**Young's modulus, maximum zone-centre phonon frequency without LO shift and volume per atom of crystals that contain aluminium**

All values in the following table come from PET-MAD-S 1.6 calculations in UPET and give the Young's modulus, maximum zone-centre phonon frequency without LO shift and volume per atom of 8 crystals that contain aluminium.

| crystal | Young's modulus (GPa) | max. phonon at Γ, no LO shift (cm⁻¹) | volume per atom (Å³) |
|---|---|---|---|
| AlGaSeO6 (P-42_1m) | 336.04 | 833.1 | 9.24 |
| Al2GaIn2N5 (Cm) | 238.28 | 746.6 | 12.47 |
| Al2Ga4SbP5 (Pm) | 107.44 | 443.4 | 21.66 |
| Al4InAs3P2 (R3m) | 97.37 | 441.6 | 22.96 |
| Al2GaSb2P (Imm2) | 83.50 | 412.4 | 26.05 |
| Al3Ga2Sb2As3 (R3m) | 87.60 | 374.1 | 25.33 |
| AlGaHgSe4 (I-4) | 53.29 | 366.2 | 26.19 |
| Al5AgTe8 (F-43m) | 52.46 | 320.3 | 28.32 |

AlGaSeO6 shows the highest maximum zone-centre phonon frequency without LO shift in this set, 833.1 cm⁻¹, and Al5AgTe8 the lowest, 320.3 cm⁻¹. As a rule of thumb for this table, a higher maximum zone-centre phonon frequency without LO shift goes along with a higher Young's modulus, though not in every case. Al2GaSb2P and Al3Ga2Sb2As3 break the pattern: Al2GaSb2P has the higher maximum zone-centre phonon frequency without LO shift of the two (412.4 cm⁻¹ versus 374.1 cm⁻¹), and still its Young's modulus (83.50 GPa) is lower than that of Al3Ga2Sb2As3 (87.60 GPa).